Using VASP with r2SCAN, we calculated the distance to the site's neighbours and change in volume per atom of 15 point defects in crystals that contain arsenic. The results are tabulated here.

```
crystal       crystal structure                      defect  mean distance to neighbours (Å)  change in volume (%)
AlIn2SbAs2                 P3m1                      25% Cd                            2.679                  −0.9
Cs2Al2As2O7                Imm2   F-doped, cell of 26 atoms                            1.825                   0.4
Al4As3P                    Pmm2                      25% Pb                            2.802                  10.1
In6As5N                    P31m  Ga-doped, cell of 36 atoms                            1.983                  −1.4
Ta2Nb2AsP3                   C2                    16.7% Si                            2.597                   0.7
GaIn3As4                    R3m  Si-doped, cell of 32 atoms                            2.475                   0.4
AlInAs2                     R3m                      25% Sn                            2.784                   5.1
Al2In3Sb3As2                R3m  Cd-doped, cell of 30 atoms                            2.766                   0.3
In3SbAsP                     Pm                    8.33% Cd                            2.644                  −0.6
SnAs                  rock salt                    6.25% Sb                            2.974                   1.5
BaPd2As2                 P4/mmm                    8.33% Sb                            2.766                   1.4
In3AsP2                   P-3m1   C-doped, cell of 24 atoms                            2.461                  −2.2
Al2Ga2Sb3As                  Pm                      25% Pb                            2.882                   4.4
BAs                 zinc blende                     3.7% Te                            2.223                   1.1
In2CdSnAs4                I-42m  Pb-doped, cell of 32 atoms                            2.707                   0.7
```

We find the smallest distance to the site's neighbours for F-doped Cs2Al2As2O7, 1.825 Å, and the largest for SnAs with 6.25% Sb, 2.974 Å. The data show a tendency for distance to the site's neighbours to be larger where change in volume per atom is larger. This does not hold for BAs with 3.7% Te and AlIn2SbAs2 with 25% Cd: BAs with 3.7% Te has the larger change in volume per atom (1.1 % against −0.9 %), but its distance to the site's neighbours is smaller (2.223 Å against 2.679 Å).